## Calculated minimum direct gap, formation energy and lattice parameter a for crystals of space group P4mm

The table below lists minimum direct gap, formation energy and lattice parameter a for 7 crystals of space group P4mm, all calculated with r2SCAN+D3(BJ) in GPAW.

```
crystal    minimum direct gap (eV)  formation energy (eV/atom)   a (Å)
CdSnO2                         1.2                      -1.125  3.8628
MgTiSe3                        1.3                      -0.973  4.9417
MgTiS3                         1.7                      -1.291  4.6883
ZnSnO2                         2.2                      -1.270  3.8201
MgGeO3                         3.3                      -2.077  3.4679
MgTiO3                         3.7                      -2.985  3.6907
Ca2H2BrCl                      4.4                      -1.729  3.8118
```

In most cases a higher formation energy goes along with a larger lattice parameter a. CdSnO2 and MgTiS3 are a case where it does not hold. CdSnO2 has -1.125 eV/atom for formation energy and MgTiS3 has -1.291 eV/atom, yet the lattice parameter a of CdSnO2 is smaller, at 3.8628 Å against 4.6883 Å.